Table of substitution energy, gap between filled and empty levels and distance to the site's neighbours for point defects in crystals that contain oxygen

We calculated the substitution energy, gap between filled and empty levels and distance to the site's neighbours of 10 point defects in crystals that contain oxygen with r2SCAN as implemented in the unnamed code, and the values are collected in the table.

| crystal | crystal structure | defect | substitution energy (eV) | gap between filled and empty levels (eV) | mean distance to neighbours (Å) |
|---|---|---|---|---|---|
| Bi2SeO2 | I4/mmm | S-doped, cell of 25 atoms | 0.04 | 0.92 | 3.53 |
| InBiO3 | R3c | Tl-doped, cell of 40 atoms | 2.76 | 2.95 | 2.27 |
| MgTa2O6 | P4_2/mnm | Ag-doped, cell of 36 atoms | 6.97 | 0.00 | 2.24 |
| PbO2 | Pa-3 | In-doped, cell of 24 atoms | -0.32 | 0.00 | 2.19 |
| Mg3Zn2O5 | I4/mmm | In-doped, cell of 50 atoms | 5.02 | 0.00 | 2.18 |
| Sr3V2O8 | R-3m | S-doped, cell of 52 atoms | 3.14 | 3.42 | 2.14 |
| In2O3 | R-3c | Pd-doped, cell of 30 atoms | 4.32 | 0.00 | 2.13 |
| KNbO3 | Amm2 | Ta-doped, cell of 40 atoms | -0.70 | 2.49 | 2.01 |
| Nb2O5 | Pbam | Sn-doped, cell of 28 atoms | 6.48 | 0.95 | 2.00 |
| Ca2Sn3O8 | C2/m | Ga-doped, cell of 26 atoms | 1.83 | 0.00 | 2.00 |

Although the distance to the site's neighbours of In-doped PbO2 (2.19 Å) was close to that of In-doped Mg3Zn2O5 (2.18 Å), the substitution energy differed markedly, at -0.32 eV against 5.02 eV. The data gave no indication that the distance to the site's neighbours and the substitution energy were related.